Volume per atom and density of crystals of space group R3m

We calculated the volume per atom and density of 18 crystals of space group R3m with PET-OMAD-S+D3(BJ), using UPET. The results are given in the table. Mean atomic masses are taken from the formulas, not from the calculations.

| crystal | mean atomic mass (u) | volume per atom (Å³) | density (g/cm³) |
|---|---|---|---|
| YGa2InN4 | 49.9 | 11.172 | 7.42 |
| BiAsTe2Se | 123.6 | 26.745 | 7.67 |
| CdS | 72.2 | 24.035 | 4.99 |
| MoSe2 | 84.6 | 18.597 | 7.56 |
| Mg5SeS4 | 32.9 | 22.523 | 2.42 |
| Al2Ga3As2P3 | 50.6 | 20.643 | 4.07 |
| Al6GaN7 | 23.5 | 10.435 | 3.75 |
| Ga7Sb2As5 | 79.0 | 23.501 | 5.58 |
| Mg2Zn5O7 | 34.8 | 11.619 | 4.98 |
| AlInAsP | 61.9 | 23.386 | 4.40 |
| InAlSb2 | 96.3 | 30.626 | 5.22 |
| AsPTe2Se | 88.0 | 22.981 | 6.36 |
| Al4In3As6N | 65.4 | 22.506 | 4.83 |
| BiSb3Te6 | 134.0 | 30.068 | 7.40 |
| Zn2NCl | 45.1 | 15.679 | 4.77 |
| YSc2InN4 | 43.7 | 11.967 | 6.06 |
| ZrSi3C4 | 27.9 | 11.493 | 4.04 |
| Mg5Zn3O8 | 27.9 | 9.281 | 4.98 |

The volume per atom and the mean atomic mass tend to rise together. An exception is Mg5SeS4. Its volume per atom is larger than that of YGa2InN4 (22.523 Å³ against 11.172 Å³), but its mean atomic mass is lower: 32.9 u against 49.9 u. Averaged over the 3 crystals that contain antimony, the volume per atom is 28.065 Å³. The other crystals average 17.537 Å³.